Comparing formation energy, density and volume per atom in crystals of space group P3

The table below collects the formation energy, density and volume per atom for 12 crystals of space group P3, computed with MACE-MPA-0 in MACE. As for the mean atomic mass, that's read straight off the formula rather than computed.

| crystal | mean atomic mass (u) | formation energy (eV/atom) | density (g/cm³) | volume per atom (Å³) |
|---|---|---|---|---|
| K2SnBiAsS6 | 61 | -0.6156 | 3.66 | 27.751 |
| Hf3WMo2N6 | 83 | -0.8645 | 11.94 | 11.531 |
| Ti3GeO8 | 29 | -2.8233 | 2.17 | 21.911 |
| SiGe2SnO8 | 35 | -1.9849 | 3.06 | 19.002 |
| Hf3GeO8 | 61 | -3.0237 | 3.74 | 27.238 |
| MgZn4CdO6 | 41 | -1.6943 | 5.25 | 13.021 |
| Ta2RuN3 | 84 | -0.6286 | 12.71 | 10.998 |
| SrLi2MgAsPO8 | 26 | -2.4872 | 3.68 | 11.603 |
| Ta3NbV2N6 | 68 | -0.9565 | 10.59 | 10.742 |
| Li2MgPbAsPO8 | 34 | -2.1771 | 4.83 | 11.757 |
| HfSi2CO8 | 31 | -2.4747 | 3.39 | 15.297 |
| Na2PClO8 | 20 | -1.2195 | 1.33 | 24.929 |

Broadly, crystals with a higher density also have a higher mean atomic mass, though not every pair follows this. Take SrLi2MgAsPO8 and SiGe2SnO8, though. The density of SrLi2MgAsPO8 is higher, 3.68 g/cm³ to 3.06 g/cm³, but its mean atomic mass, at 26 u, is lower than the 35 u of SiGe2SnO8. Even with heavier atoms, SiGe2SnO8 comes out less dense than SrLi2MgAsPO8. Its atoms take up more room (19.002 Å³ against 11.603 Å³), and with density being mean atomic mass over volume per atom, that is what does it.